Computed band gap, formation energy and lattice parameter c of crystals of space group P31m

The following table reports calculated values of the band gap, formation energy and lattice parameter c for 8 crystals of space group P31m, obtained at the rev-vdW-DF2 level in CP2K 2026.2. The mean atomic mass given in the table is not a calculated result but follows directly from the chemical formula.

| crystal | band gap (eV) | formation energy (eV/atom) | c (Å) | mean atomic mass (u) |
|---|---|---|---|---|
| CdHg5S6 | 0.0 | -0.301 | 6.91 | 108.98 |
| Hf3Se5S | 0.6 | -1.484 | 6.12 | 106.93 |
| Hf3SeS5 | 0.9 | -1.744 | 5.83 | 86.08 |
| Ta2WMo3C3N3 | 0.0 | -0.558 | 5.52 | 75.97 |
| Ta2Nb3WC3N3 | 0.0 | -0.917 | 5.50 | 75.21 |
| Y3Al2InN6 | 1.1 | -1.274 | 5.50 | 43.30 |
| Al2Ga3InN6 | 1.9 | -0.840 | 5.25 | 38.50 |
| Sc3Al2InN6 | 2.1 | -1.461 | 5.22 | 32.31 |

The data suggest that the mean atomic mass is generally higher in crystals whose lattice parameter c is larger. The 3 crystals that contain sulfur have a mean lattice parameter c of 6.29 Å, compared with 5.40 Å for the remainder. Ta2WMo3C3N3 and Y3Al2InN6 have nearly the same lattice parameter c, 5.52 Å and 5.50 Å, but clearly different mean atomic masses, 75.97 u and 43.30 u. Sc3Al2InN6 has the smallest lattice parameter c in the table, 5.22 Å, whereas that of CdHg5S6, 6.91 Å, is the largest.